Crystals of space group P3m1, calculated minimum direct gaps

The minimum direct gaps of 10 crystals of space group P3m1 were calculated with GLLB-SC, using GPAW, and are given in the table. Relaxation of the structures was done earlier, with PBEsol. The mean atomic mass column comes from the formula, not from the calculations.

| crystal | mean atomic mass (u) | minimum direct gap (eV) |
|---|---|---|
| Ca2PCl | 36.6 | 4.048 |
| MgZn7O8 | 38.1 | 2.578 |
| Zn4CdS5 | 53.4 | 2.803 |
| Mg3Te2S | 60.0 | 3.646 |
| Al4GaInAs6 | 61.8 | 1.321 |
| Ca2BiCl | 81.1 | 2.414 |
| ZnHgS2 | 82.5 | 1.353 |
| Al2InSb3 | 89.0 | 1.472 |
| CdPbSe2 | 119.4 | 2.562 |
| Cd4Pb2Te3Se3 | 123.6 | 1.231 |

A larger minimum direct gap generally goes with a lower mean atomic mass here, though not in every case. CdPbSe2 and Al4GaInAs6 go against this: CdPbSe2 has the larger minimum direct gap (2.562 eV against 1.321 eV) but the higher mean atomic mass (119.4 u against 61.8 u). MgZn7O8 and CdPbSe2 differ little in minimum direct gap, 2.578 eV against 2.562 eV, yet clearly in mean atomic mass, 38.1 u against 119.4 u.